Formation energy, density and mean nearest-neighbour distance of crystals of space group P3m1 that contain nitrogen

Calculated formation energy, density and mean nearest-neighbour distance of 9 crystals of space group P3m1 that contain nitrogen. Method r2SCAN, program VASP 6.6.1.

| crystal | formation energy (eV/atom) | density (g/cm³) | mean nearest-neighbour distance (Å) |
|---|---|---|---|
| ScAlBN3 | -1.1162 | 3.375 | 1.76 |
| Sc3Al3Ga2N8 | -1.4344 | 3.988 | 1.95 |
| AlGa5As2N4 | -0.3287 | 5.484 | 2.02 |
| ZnMoN2 | 0.0180 | 7.774 | 2.09 |
| Al3In3As2N4 | -0.4026 | 5.203 | 2.11 |
| TiMoCN | -0.6947 | 6.843 | 2.14 |
| HfTiSnN3 | -1.2079 | 7.964 | 2.19 |
| HfTiNb2C2N2 | -1.2102 | 8.811 | 2.20 |
| ScAlBiN3 | -0.7207 | 7.421 | 2.23 |

Where mean nearest-neighbour distance is larger, density is mostly higher as well. For TiMoCN the mean nearest-neighbour distance is larger than for ZnMoN2 (2.14 Å, 2.09 Å), but the density is lower (6.843 g/cm³, 7.774 g/cm³). ScAlBiN3 and HfTiSnN3 are a further exception: ScAlBiN3 has the larger mean nearest-neighbour distance (2.23 Å against 2.19 Å), yet its density is lower (7.421 g/cm³ against 7.964 g/cm³). ScAlBiN3 tops the table in mean nearest-neighbour distance with 2.23 Å, and ScAlBN3 comes last with 1.76 Å. These calculations do not show whether all of these crystals can be made. Some exist only on paper.